**Calculated basal-plane phonon-limited hole mobility at 300 K, c-axis phonon-limited electron mobility at 300 K, elastic constant C11 and bulk modulus of crystals that contain nitrogen**

For 9 crystals that contain nitrogen, the basal-plane phonon-limited hole mobility at 300 K, c-axis phonon-limited electron mobility at 300 K, elastic constant C11 and bulk modulus were calculated with Quantum ESPRESSO at the PBEsol level. The results are given in the table. The mobility also draws on other calculations: HSE06 bands from VASP, and GGA electron–phonon couplings from Quantum ESPRESSO.

<table>
<tr><th>crystal</th><th>structure</th><th>basal-plane phonon-limited hole mobility at 300 K (cm²/(V s))</th><th>c-axis phonon-limited electron mobility at 300 K (cm²/(V s))</th><th>C11 (GPa)</th><th>bulk modulus (GPa)</th></tr>
<tr><td>GaInN2</td><td>R3m</td><td>111.17</td><td>2796.9</td><td>263</td><td>155.5</td></tr>
<tr><td>ScGaN2</td><td>R3m</td><td>42.57</td><td>649.6</td><td>264</td><td>159.4</td></tr>
<tr><td>ScGaIn2N4</td><td>R-3m</td><td>60.38</td><td>532.0</td><td>356</td><td>196.9</td></tr>
<tr><td>YGaN2</td><td>P-4m2</td><td>28.87</td><td>530.9</td><td>225</td><td>137.7</td></tr>
<tr><td>ScInN2</td><td>P-4m2</td><td>40.62</td><td>500.0</td><td>233</td><td>141.5</td></tr>
<tr><td>ZnSiN2</td><td>P3m1</td><td>37.48</td><td>401.0</td><td>322</td><td>185.6</td></tr>
<tr><td>InB2PN2</td><td>I-4m2</td><td>181.52</td><td>222.4</td><td>361</td><td>188.5</td></tr>
<tr><td>ScAl2GaN4</td><td>R-3m</td><td>34.06</td><td>171.4</td><td>500</td><td>238.3</td></tr>
<tr><td>YScIn2N4</td><td>R3m</td><td>133.29</td><td>170.3</td><td>347</td><td>183.1</td></tr>
</table>

The extremes of the bulk modulus are given by ScAl2GaN4 with 238.3 GPa at the upper end and by YGaN2 with 137.7 GPa at the lower end. Where the bulk modulus is higher, the elastic constant C11 is mostly higher too. A departure from this tendency is seen for ScGaIn2N4 and InB2PN2. Although the bulk modulus of ScGaIn2N4 (196.9 GPa) is higher than that of InB2PN2 (188.5 GPa), its elastic constant C11 is lower, at 356 GPa against 361 GPa.